Listed here are 9 crystals that contain titanium with their band gaps. The values were calculated with PBEsol+U, using Quantum ESPRESSO. The geometries were taken from an earlier relaxation with PBEsol. The mean atomic mass is not a calculated result but follows directly from the formula.

```
crystal	band gap (eV)	mean atomic mass (u)
ZrTi2Pb3O9 (P4mm)	2.1	63.50
Ba2TiSnO6 (P4mm)	2.4	53.72
Ba3ZrTi2O9 (P-3m1)	2.3	49.53
Sr2ZrTiO6 (P4mm)	2.3	41.03
CaTiO3 (R3m)	2.5	27.19
TiO2 (P6_222)	3.7	26.62
TiHgB2O6 (R-3)	2.2	36.61
HfTiO4 (I4_1md)	2.6	48.39
TiSiCO6 (P2)	3.9	20.44
```

The mean atomic mass and the band gap broadly move in opposite directions: where the former is higher, the latter is usually smaller. One exception is Ba2TiSnO6: its mean atomic mass of 53.72 u is higher than the 36.61 u of TiHgB2O6, but its band gap, 2.4 eV, is larger than that of TiHgB2O6, 2.2 eV.

It should be borne in mind that calculations of this sort cannot establish whether all of these crystals can be made. Some exist only on paper.